Here we list 10 crystals that contain cobalt together with their mean nearest-neighbour distance, minimum optical phonon frequency and elastic constant C12. The values are results of EAM calculations that we run in LAMMPS.

| crystal | structure | mean nearest-neighbour distance (Å) | min. optical phonon at Γ (cm⁻¹) | C12 (GPa) |
|---|---|---|---|---|
| Co4PdPt | R-3m | 2.3763 | −92.15 | 155 |
| Fe4Co3Pd | P4/mmm | 2.4581 | 82.01 | 167 |
| FeCoNi2 | P-3m1 | 2.5038 | 91.41 | 145 |
| CoMo2 | I4/mcm | 2.5189 | 148.47 | 193 |
| Fe2Co2Pt | R3m | 2.5244 | 51.88 | 127 |
| FeCo2Cu | P4/mmm | 2.5268 | 190.10 | 132 |
| Co3Pd2 | I4/mmm | 2.5390 | 99.95 | 123 |
| Fe2Co3Ag3 | P4mm | 2.5492 | 107.09 | 94 |
| Co2Ag | I4/mmm | 2.5516 | 124.02 | 90 |
| CoNi3Pd4 | R3m | 2.5997 | 38.17 | 128 |

The table places CoNi3Pd4 at one end of the mean nearest-neighbour distance range, with 2.5997 Å, and Co4PdPt at the other, with 2.3763 Å. In most cases, a higher elastic constant C12 goes together with a smaller mean nearest-neighbour distance. One departure is seen for CoMo2, whose elastic constant C12 of 193 GPa is higher than the 155 GPa of Co4PdPt, while its mean nearest-neighbour distance of 2.5189 Å is larger than the 2.3763 Å of Co4PdPt.

Imaginary phonon frequencies appear as negative values below. A structure with such a value is not stable in the form we computed.